Listed below are 7 crystals of three elements with their electronic permittivity, minimum direct gap and elastic constant C33, all calculated in the unnamed plane-wave code with PBEsol.

<table>
<tr><th>crystal</th><th>structure</th><th>electronic relative permittivity</th><th>minimum direct gap (eV)</th><th>C33 (GPa)</th></tr>
<tr><td>K2Na3F5</td><td>I4/mmm</td><td>1.961</td><td>5.8</td><td>82</td></tr>
<tr><td>CsInS2</td><td>I4/mcm</td><td>4.883</td><td>2.1</td><td>97</td></tr>
<tr><td>Si4GeC5</td><td>I-4</td><td>7.290</td><td>2.0</td><td>378</td></tr>
<tr><td>AlIn3O6</td><td>R3</td><td>4.648</td><td>1.9</td><td>240</td></tr>
<tr><td>MgHfSe3</td><td>R-3</td><td>9.860</td><td>1.7</td><td>102</td></tr>
<tr><td>Sc3GaN4</td><td>R-3m</td><td>10.309</td><td>1.5</td><td>433</td></tr>
<tr><td>NaTaO2</td><td>P6_3/mmc</td><td>7.388</td><td>1.4</td><td>259</td></tr>
</table>

At 433 GPa, the elastic constant C33 of Sc3GaN4 is the highest in the table. That of K2Na3F5, at 82 GPa, is the lowest. A higher elastic constant C33 mostly goes with a higher electronic permittivity. One exception is Si4GeC5. It has a higher elastic constant C33 than MgHfSe3, 378 GPa against 102 GPa, but a lower electronic permittivity, 7.290 against 9.860.